The table below covers 6 crystals of three elements. Its columns give the density, volume per atom, maximum zone-centre phonon frequency without LO shift and density of states near the Fermi level. None of these values was measured. They come from PBE calculations in the unnamed plane-wave code.

| crystal | structure | density (g/cm³) | volume per atom (Å³) | max. phonon at Γ, no LO shift (cm⁻¹) | DOS within 0.2 eV of the Fermi level (states/eV per atom) |
|---|---|---|---|---|---|
| MnNi2Hg | Heusler | 11.079 | 13.973 | 211 | 0.7 |
| Pd2SiGe | P4/mmm | 8.595 | 15.144 | 175 | 0.4 |
| Hf3Ti2N5 | C2/m | 10.587 | 10.998 | 567 | 0.4 |
| Ti3CN2 | P-3m1 | 5.199 | 9.775 | 642 | 0.4 |
| TaNb3C3 | R3m | 9.407 | 12.501 | 667 | 0.3 |
| Ga4Bi3As | Amm2 | 6.571 | 30.978 | 202 | 0.1 |

In most cases a larger volume per atom goes with a lower maximum zone-centre phonon frequency without LO shift. TaNb3C3 and Hf3Ti2N5 break the pattern. TaNb3C3 has the larger volume per atom, at 12.501 Å³ against 10.998 Å³. Its maximum zone-centre phonon frequency without LO shift, 667 cm⁻¹, is higher than the 567 cm⁻¹ of Hf3Ti2N5. The largest volume per atom belongs to Ga4Bi3As (30.978 Å³). The smallest volume per atom belongs to Ti3CN2 (9.775 Å³).